Films that contain tellurium: ionisation energy, band gap and electron affinity

Below you find the ionisation energy, band gap and electron affinity of 15 films that contain tellurium. None of these values were measured. They were calculated with HSE06@PBE in GPAW 26.7.0. Before these calculations, the structures were relaxed. The method used for that step was PBE.

| crystal | crystal structure | film | ionisation energy (eV) | band gap (eV) | electron affinity (eV) |
|---|---|---|---|---|---|
| Cd3Te2S(100) | I-4m2 | 6.8 Å | 5.761 | 1.9 | 3.901 |
| Zn4TeSeS2(010) | Cm | 4.0 Å | 6.544 | 3.5 | 2.994 |
| Pb2TeS(11-20) | R-3m | 8.9 Å | 5.145 | 1.8 | 3.380 |
| BaTe(110) | rock salt | 17.5 Å | 4.421 | 2.0 | 2.399 |
| CdTe(110) | zinc blende | 9.3 Å | 5.731 | 2.0 | 3.692 |
| Pb3Te2Se(10-10) | P-3m1 | 15.8 Å | 4.920 | 1.1 | 3.859 |
| Zn3TeSeS(010) | Cm | 6.1 Å | 6.278 | 2.9 | 3.362 |
| SnPbTe2(110) | P4/mmm | 9.7 Å | 4.367 | 0.7 | 3.670 |
| PbTe(001) | rock salt | 13.1 Å | 4.903 | 1.5 | 3.360 |
| Li6TeO6(10-11) | R-3 | 10.0 Å | 6.329 | 4.4 | 1.943 |
| GeSn2Te2Se(010) | P2_1/m | 6.5 Å | 4.845 | 0.9 | 3.899 |
| HgWTeO6(100) | P-42_1m | 5.3 Å | 8.261 | 4.4 | 3.863 |
| Cd3TeSeS(010) | Imm2 | 8.8 Å | 5.912 | 1.8 | 4.067 |
| ZnBeTeS(11-20) | R3m | 7.8 Å | 5.796 | 2.8 | 3.031 |
| Mg2CdHgTe4(010) | Cm | 7.0 Å | 5.864 | 2.3 | 3.556 |

Which crystal has the highest ionisation energy? The answer is HgWTeO6(100), with 8.261 eV. The lowest ionisation energy is found for SnPbTe2(110), with 4.367 eV. A pattern appears when we sort by band gap. As the band gap becomes larger, the ionisation energy mostly becomes higher. Some crystals may break the pattern. Be careful with this trend. For BaTe(110), the band gap is 2.0 eV and the ionisation energy is 4.421 eV. For Pb2TeS(11-20), the band gap is 1.8 eV and the ionisation energy is 5.145 eV. Here the larger band gap comes with an ionisation energy that is lower. Take the 4 crystals that contain lead. Their ionisation energy averages 4.834 eV. The other crystals average 5.977 eV.